**Band gap and formation energy for a set of crystals of space group Cm**

Listed: band gap and formation energy of 10 crystals of space group Cm, computed with PBE in Quantum ESPRESSO. The mean atomic mass column is fixed by composition and is not a result of the calculations.

```json
[
  {"crystal": "CaMgC4", "band gap (eV)": 2.103, "formation energy (eV/atom)": 0.16, "mean atomic mass (u)": 18.74},
  {"crystal": "Al8Sb3As5", "band gap (eV)": 0.657, "formation energy (eV/atom)": -0.34, "mean atomic mass (u)": 59.73},
  {"crystal": "Al2In3As2P3", "band gap (eV)": 0.816, "formation energy (eV/atom)": -0.36, "mean atomic mass (u)": 64.12},
  {"crystal": "ZnPb4Te3S2", "band gap (eV)": 0.779, "formation energy (eV/atom)": -0.39, "mean atomic mass (u)": 134.11},
  {"crystal": "CdCu2O3", "band gap (eV)": 0.000, "formation energy (eV/atom)": -0.54, "mean atomic mass (u)": 47.92},
  {"crystal": "Cs3KSe6", "band gap (eV)": 0.693, "formation energy (eV/atom)": -0.82, "mean atomic mass (u)": 91.17},
  {"crystal": "MnSiCO", "band gap (eV)": 1.194, "formation energy (eV/atom)": -0.85, "mean atomic mass (u)": 27.76},
  {"crystal": "Ta5NbN6", "band gap (eV)": 0.000, "formation energy (eV/atom)": -1.18, "mean atomic mass (u)": 90.14},
  {"crystal": "MgZnCdO3", "band gap (eV)": 0.978, "formation energy (eV/atom)": -1.66, "mean atomic mass (u)": 41.68},
  {"crystal": "Al2GaInSiO8", "band gap (eV)": 2.217, "formation energy (eV/atom)": -2.30, "mean atomic mass (u)": 30.35}
]
```

A higher mean atomic mass mostly goes with a smaller band gap here. The trend is not followed by ZnPb4Te3S2 and CdCu2O3. The mean atomic mass of ZnPb4Te3S2 is higher (134.11 u, against 47.92 u for CdCu2O3), while the band gap of ZnPb4Te3S2, at 0.779 eV, is larger than the 0.000 eV of CdCu2O3.